Table of crystals of space group R-3m that contain sulfur with mean nearest-neighbour distance and band gap

The following table holds mean nearest-neighbour distance and band gap of 6 crystals of space group R-3m that contain sulfur, as computed with r2SCAN in the unnamed plane-wave code.

| crystal | mean nearest-neighbour distance (Å) | band gap (eV) |
|---|---|---|
| CoNiS2 | 2.15 | 0.0 |
| Mg2ZnCd4S7 | 2.65 | 1.0 |
| Sn4TeS3 | 2.95 | 0.0 |
| KSbS2 | 2.89 | 1.2 |
| Pb4TeS3 | 3.03 | 0.8 |
| Ge4TeS3 | 2.75 | 0.2 |

The band gap does not follow the mean nearest-neighbour distance in any clear way here. Down one group of the periodic table the band gap follows no single direction: Ge4TeS3 0.2 eV, Sn4TeS3 0.0 eV, Pb4TeS3 0.8 eV.